## Crystals that contain lead: Poisson's ratio, shear modulus and volume per atom

MACE 0.3.16 was used with MACE-MPA-0 to calculate the Poisson's ratio, shear modulus and volume per atom of the 17 crystals that contain lead tabulated below.

| crystal | structure | Poisson's ratio | shear modulus (GPa) | volume per atom (Å³) |
|---|---|---|---|---|
| CsPbBr3 | cubic perovskite | 0.33 | 8.0 | 43.477 |
| RbPbBr3 | cubic perovskite | 0.34 | 7.0 | 43.051 |
| PbTe | rock salt | 0.28 | 20.4 | 35.372 |
| SnPb3Te3S | P4/mmm | 0.28 | 20.4 | 33.097 |
| Pb4Se3S | Pm-3m | 0.29 | 22.3 | 29.544 |
| GePb3C2 | P3m1 | 0.36 | 16.5 | 22.650 |
| GePb6C5 | P31m | 0.29 | 33.1 | 20.776 |
| Si4Ge3Sn2Pb2C5 | Pm | 0.34 | 29.1 | 17.734 |
| Ti5NiPb2B | Amm2 | 0.32 | 45.6 | 16.713 |
| SrPbO3 | cubic perovskite | 0.28 | 57.5 | 15.753 |
| Sr2ZrPbO6 | P4/m | 0.27 | 68.3 | 14.893 |
| ZrNbPb2O6 | I4mm | 0.38 | 27.9 | 14.784 |
| ScPb2SbO6 | P4/mmm | 0.27 | 79.2 | 13.838 |
| PbSbPO6 | P312 | 0.29 | 51.5 | 13.374 |
| MgMoPb2O6 | C2/m | 0.32 | 54.0 | 13.099 |
| BaGe2PbO6 | P4/mmm | 0.26 | 89.3 | 12.314 |
| Si5PbN8 | Pm | 0.29 | 70.9 | 11.582 |

On the whole, volume per atom and shear modulus move in opposite directions: where the volume per atom is larger, the shear modulus tends to be lower. The trend does not hold for Ti5NiPb2B and ZrNbPb2O6. Although Ti5NiPb2B has the larger volume per atom of the two (16.713 Å³ versus 14.784 Å³), its shear modulus of 45.6 GPa is higher than that of ZrNbPb2O6 (27.9 GPa). The highest shear modulus in the table belongs to BaGe2PbO6 (89.3 GPa), and the lowest to RbPbBr3 (7.0 GPa).